### Films that contain oxygen: ionisation energy and minimum direct gap

What follows are calculated ionisation energy and minimum direct gap for 7 films that contain oxygen. I did the calculations in VASP 6.6.1 at the HSE06+D3(BJ) level. The atomic positions and cells were taken from a prior PBEsol relaxation.

| crystal | crystal structure | film | ionisation energy (eV) | minimum direct gap (eV) |
|---|---|---|---|---|
| SiO2(0001) | P3_121 | 16.4 Å | 9.590 | 5.647 |
| SnO2(0001) | P3_121 | 8.3 Å | 8.595 | 3.472 |
| In2O3(0001) | P3_121 | 9.8 Å | 7.965 | 1.783 |
| Ag8SeO3(111) | – | 11 Å, Se at the surface | 5.858 | 1.754 |
| Bi2SeO2(101) | I4/mmm | 7.4 Å | 5.244 | 2.597 |
| Bi2SO2(101) | I4/mmm | 10.9 Å | 5.240 | 2.450 |
| SrCaO2(11-20) | P-6m2 | 3.4 Å | 2.452 | 1.553 |

As far as I can see, ionisation energy and minimum direct gap tend to rise together here. One case that goes against this is In2O3(0001) and Bi2SeO2(101): In2O3(0001) has the higher ionisation energy of the two (7.965 eV against 5.244 eV), yet its minimum direct gap of 1.783 eV is smaller than the 2.597 eV of Bi2SeO2(101). I see this again for Ag8SeO3(111) against Bi2SO2(101). The values of 5.858 eV and 5.240 eV make Ag8SeO3(111) the one with the higher ionisation energy, whereas its minimum direct gap, at 1.754 eV, is smaller than the value for Bi2SO2(101), 2.450 eV.